**The formation energy, mean nearest-neighbour distance and density of some crystals that contain aluminium**

The table lists the formation energy, mean nearest-neighbour distance and density of 8 crystals that contain aluminium. All values were calculated with SevenNet-l3i5 in SevenNet.

| crystal | structure | formation energy (eV/atom) | mean nearest-neighbour distance (Å) | density (g/cm³) |
|---|---|---|---|---|
| TiAl | R-3m | -0.2884 | 2.8653 | 3.73 |
| ScAlGaInAs4 | Pm | -0.4610 | 2.5390 | 4.36 |
| YAl3 | P6_3/mmc | -0.4611 | 2.8404 | 3.57 |
| AlRh | WC type | -0.8659 | 2.5618 | 7.43 |
| YAlN2 | I4_1/amd | -1.2441 | 2.0523 | 4.96 |
| AlN | zinc blende | -1.4356 | 1.9058 | 3.19 |
| Sc3AlN4 | Cmmm | -1.6838 | 2.1883 | 4.15 |
| Al3GaO6 | Cm | -2.7188 | 1.8121 | 4.09 |

In the table, the formation energy ranges from -2.7188 eV/atom for Al3GaO6 to -0.2884 eV/atom for TiAl. So TiAl has the highest formation energy and Al3GaO6 the lowest formation energy. The formation energy and the mean nearest-neighbour distance tend to rise together. A crystal with a higher formation energy usually has a larger mean nearest-neighbour distance too. ScAlGaInAs4 and YAl3 go against this trend. The formation energy of ScAlGaInAs4 is higher (-0.4610 eV/atom against -0.4611 eV/atom). But its mean nearest-neighbour distance is smaller (2.5390 Å against 2.8404 Å).